## Comparison of minimum direct gaps across crystals of four elements

For 14 crystals of four elements, the minimum direct gaps were calculated with SCAN, using VASP 6.6.1, and the results are collected in the following table. Before the values were computed, the structures were relaxed with PBE. Unlike the other columns, the mean atomic mass is obtained from the formula alone and was not calculated.

| crystal | structure | minimum direct gap (eV) | mean atomic mass (u) |
|---|---|---|---|
| ScAl5Ga2N8 | P-42m | 3.78 | 27 |
| Sc2Al3GaN6 | P4mm | 1.17 | 27 |
| K2NbVO6 | Fm-3m | 0.79 | 32 |
| Sc4AlIn2N7 | Imm2 | 1.53 | 38 |
| Ag2PdP2O7 | C2/c | 1.66 | 41 |
| LuYAl2O6 | R3 | 5.96 | 41 |
| AlGaIn2O6 | P-6m2 | 2.40 | 42 |
| RbTiCuN2 | P-4m2 | 1.35 | 45 |
| Ba2ZrTiO6 | Amm2 | 3.55 | 51 |
| NaZr2BiO6 | Fm-3m | 1.00 | 51 |
| La2LuYO6 | P3m1 | 4.63 | 64 |
| Ti2SnPb3O9 | P4/mmm | 2.19 | 65 |
| Ti2SnPb3O9 | Cm | 2.54 | 65 |
| LaBi2BrO4 | P4/mmm | 2.00 | 88 |

Of the crystals listed, LuYAl2O6 has the largest minimum direct gap (5.96 eV), while K2NbVO6 has the smallest minimum direct gap (0.79 eV). When the mean atomic mass is compared with the minimum direct gap, no consistent pattern is found for these crystals. If La2LuYO6 is compared with Ti2SnPb3O9 (Cm), the values of mean atomic mass, 64 u and 65 u, are seen to be close, while those of minimum direct gap, 4.63 eV and 2.54 eV, are not.